We calculate minimum direct gaps for 12 crystals of space group P2_1/c with PBE, using CP2K, and list them below. The crystal structures come from an earlier relaxation with PBEsol. The atomic mass column needs no calculation. Each value derives from the formula.

```
crystal    mean atomic mass (u)  minimum direct gap (eV)
La2Se2O                   90.35                    2.123
IrAs2                    114.02                    1.078
Sr2CaWO6                  49.52                    3.277
BaSc2ZrO6                 41.45                    3.259
ZrO2                      41.07                    3.685
SrVN2                     41.64                    0.253
LiYO2                     31.96                    4.350
Au2BiS3                  116.52                    0.757
PdPtSe2S2                 87.26                    0.660
YScAl2O6                  28.38                    3.310
SrSc2ZrO6                 36.48                    3.060
LiNbO3                    29.57                    3.439
```

Sorting by minimum direct gap roughly reverses the order by mean atomic mass: the larger the minimum direct gap, the lower the mean atomic mass, on the whole. Compare La2Se2O with SrVN2: the minimum direct gap of La2Se2O is larger at 2.123 eV (against 0.253 eV), but its mean atomic mass of 90.35 u is higher than the 41.64 u of SrVN2.

IrAs2 and PdPtSe2S2 likewise go against the tendency. The minimum direct gap of IrAs2 is larger (1.078 eV against 0.660 eV), while its mean atomic mass is higher (114.02 u against 87.26 u for PdPtSe2S2). Of the crystals listed, 8 contain oxygen. Their mean minimum direct gap is 3.313 eV, that of the others 0.687 eV.